For 16 crystals of space group Pmm2, the electron–phonon coupling constant and transverse speed of sound were calculated with PBEsol in the unnamed plane-wave code, and the results are collected below.

| crystal | electron–phonon coupling λ | transverse speed of sound (km/s) |
|---|---|---|
| HfTa2NbN4 | 0.3 | 4.0 |
| NiIrSi2 | 0.5 | 3.1 |
| TaMoN2 | 0.5 | 4.1 |
| AgPtMo2 | 0.4 | 2.7 |
| Ta2WMoP4 | 0.3 | 3.6 |
| HfTi2VN4 | 0.5 | 4.3 |
| HfNbN2 | 0.5 | 4.0 |
| HfTi2MoN4 | 0.4 | 4.3 |
| NiPdSi2 | 0.3 | 2.6 |
| CuPtMo2 | 0.4 | 2.5 |
| Mo2SiC | 0.5 | 3.5 |
| Ti2VWSi4 | 0.6 | 2.8 |
| VW2MoC4 | 0.4 | 4.5 |
| TiNb3N4 | 0.4 | 5.1 |
| NbMoN2 | 0.5 | 4.9 |
| Nb3MoN4 | 0.2 | 4.8 |

For these crystals, there is no evident connection between the electron–phonon coupling constant and the transverse speed of sound. It should be kept in mind that such calculations do not establish that all of these crystals can be prepared, since some of them exist only on paper.